## Crystals of three elements: mean nearest-neighbour distance and density

The table below gives the mean nearest-neighbour distance and density of 8 crystals of three elements, calculated with SevenNet-0 in SevenNet. Unlike the other columns, the mean atomic mass is taken from the formula rather than from the calculations.

```
crystal    structure  mean atomic mass (u)  mean nearest-neighbour distance (Å)  density (g/cm³)
Si3CO8           P-4                 18.69                               1.5301            2.426
InBO3           R-3c                 34.73                               1.5498            5.295
LiFeF4      I4_1/amd                 23.13                               1.8752            3.325
GaBiO4        P3_121                 57.12                               1.8966            5.896
AlInO3           R-3                 37.96                               1.9526            5.791
Cr2CoO4       spinel                 32.42                               2.0093            4.946
Hf2Co21B6      Fm-3m                 57.22                               2.1297            9.352
TaNbCr4        F-43m                 80.31                               2.5975            9.528
```

Of the crystals listed, TaNbCr4 has the largest mean nearest-neighbour distance, at 2.5975 Å, and Si3CO8 the smallest mean nearest-neighbour distance, at 1.5301 Å. As a rule, though not without exceptions, the crystals with a higher mean atomic mass are also those with a larger mean nearest-neighbour distance. GaBiO4 and Cr2CoO4 illustrate an exception: the mean atomic mass of GaBiO4 (57.12 u) is higher than that of Cr2CoO4 (32.42 u), but the mean nearest-neighbour distance of GaBiO4 (1.8966 Å) is smaller than that of Cr2CoO4 (2.0093 Å).